## Calculated band gaps of crystals that contain caesium

The following table reports calculated band gaps for 9 crystals that contain caesium, obtained with HSE06@PBE in GPAW. The geometries underlying these results were relaxed with PBE in a preceding step. Unlike the other columns, the mean atomic mass does not result from the calculations and is obtained from the formula alone.

```
crystal              mean atomic mass (u)  band gap (eV)
CsPH2O4 (P2_1)                         29           6.86
CsKF2 (P4/mmm)                         53           6.92
Cs2SnF6 (P-3m1)                        55           7.65
Cs2CdHgF6 (Fm-3m)                      69           3.66
CsRbMg2Br6 (P-6m2)                     75           5.06
Cs2InSbBrCl5 (I4mm)                    76           1.36
CsKBr2 (P4/mmm)                        83           4.89
Cs4NbAlBr12 (R-3m)                     89           1.73
CsRb2Sn3Br9 (P-3m1)                    92           1.03
```

The largest band gap in the table belongs to Cs2SnF6 (7.65 eV) and the smallest band gap to CsRb2Sn3Br9 (1.03 eV). In general, the band gap decreases as the mean atomic mass increases, so that a higher mean atomic mass mostly goes with a smaller band gap.

Comparing Cs2SnF6 and CsPH2O4 shows a deviation from this behaviour, since Cs2SnF6 combines a higher mean atomic mass (55 u against 29 u) with a band gap that is larger (7.65 eV against 6.86 eV). The 5 crystals that contain bromine have a mean band gap of 2.81 eV, compared with 6.27 eV for the remaining crystals.